Calculated change in volume per atom, substitution energy and distance to the site's neighbours for a set of point defects in crystals that contain platinum

We report the change in volume per atom, substitution energy and distance to the site's neighbours of 12 point defects in crystals that contain platinum. All values were obtained from PET-OMat-S calculations performed with UPET.

```
crystal,crystal structure,defect,change in volume (%),substitution energy (eV),mean distance to neighbours (Å)
LaGa2PtIr,Cmme,"Co-doped, cell of 30 atoms",-1.15,1.613,2.413
ZrPtGe,half-Heusler,"Ta-doped, cell of 24 atoms",-0.84,1.659,2.606
Ga2Pt,antifluorite,"Al-doped, cell of 24 atoms",-0.39,-0.514,2.574
In7Pt3,Im-3m,"Mg-doped, cell of 40 atoms",-0.39,-0.494,2.820
FeNi6Pt,Fm-3m,"Cu-doped, cell of 32 atoms",-0.10,0.077,2.560
PtN2,Pa-3,"Ir-doped, cell of 24 atoms",-0.07,-0.142,2.078
ThPt2,cubic Laves,"Sr-doped, cell of 24 atoms",0.06,0.161,3.298
PtAs2,Pa-3,"Pd-doped, cell of 24 atoms",0.07,0.577,2.534
Ba2SrPt3Sb3,R32,"Cd-doped, cell of 36 atoms",0.07,1.098,2.783
Pt2MoSi3,Pmc2_1,"Zn-doped, cell of 24 atoms",0.20,0.686,2.652
Pt2Si,I4/mmm,"Zn-doped, cell of 24 atoms",0.25,1.372,2.712
CdPt3,Cu3Au type,"Pb-doped, cell of 32 atoms",0.81,0.443,2.891
```

A comparison of the substitution energy with the change in volume per atom yields no discernible pattern across this set. Of all entries, Ta-doped ZrPtGe shows the highest substitution energy, 1.659 eV, whereas the substitution energy of Al-doped Ga2Pt, -0.514 eV, is the lowest. Only neutral defects are treated, and the energies are referenced to the pure elements as the source and sink of exchanged atoms.